Computed distance to the site's neighbours and change in volume per atom across point defects in crystals that contain boron

This table summarizes distance to the site's neighbours and change in volume per atom of 8 point defects in crystals that contain boron, as computed at the r2SCAN level with GPAW.

```
crystal	crystal structure	defect	mean distance to neighbours (Å)	change in volume (%)
B2PN	P-4m2	12.5% Si	1.9524	6.870
SrB6	Pm-3m	Ba-doped, cell of 56 atoms	3.1022	0.752
LaIr3B2	P6/mmm	25% Ba	3.2188	0.397
WB2	P6_3/mmc	12.5% O	1.9500	5.082
FeB4	Pnnm	12.5% C	1.9161	-1.152
OsB2	Pmmn	25% C	1.5939	-0.367
BaB6	Pm-3m	La-doped, cell of 28 atoms	3.1121	-2.383
Ru2B3	P6_3/mmc	16.7% C	1.6380	0.825
```

Changes in volume per atom range from -2.383 % for La-doped BaB6 to 6.870 % for B2PN with 12.5% Si. Across these crystals, change in volume per atom does not follow distance to the site's neighbours in any evident way.